**Ionisation energy, electron affinity and band gap of films that contain hafnium**

This data set lists the ionisation energy, electron affinity and band gap of 9 films that contain hafnium, all calculated with HSE06@PBE in GPAW. Before these calculations, all structures were relaxed with a different method, PBE.

```
crystal,crystal structure,film,ionisation energy (eV),electron affinity (eV),band gap (eV)
Sr2ZrHfO6(001),P2_1/c,8.8 Å,6.97,1.9,5.10
HfGeO4(100),I-4m2,7.7 Å,7.98,3.7,4.26
HfSnO4(010),Cmmm,13.8 Å,8.72,5.2,3.51
HfO2(010),P2_1/c,10.4 Å,4.89,1.6,3.32
Hf2Ge3O10(001),–,"7 Å, Hf at the surface",5.14,2.1,3.02
Hf2S3O(001),P2_1,19.7 Å,5.74,3.3,2.41
MgHfN2(110),I-42d,3.4 Å,4.75,2.4,2.36
HfGeTe4(110),Cmc2_1,3.8 Å,5.43,3.4,2.00
HfSiC2(11-20),P3m1,8.3 Å,4.02,2.6,1.41
```

There is a tendency, with some exceptions, for the ionisation energy to be higher in crystals where the band gap is larger. Compare Sr2ZrHfO6(001) with HfSnO4(010). Although Sr2ZrHfO6(001) has the larger band gap (5.10 eV, against 3.51 eV for HfSnO4(010)), its ionisation energy of 6.97 eV is lower than the 8.72 eV of HfSnO4(010).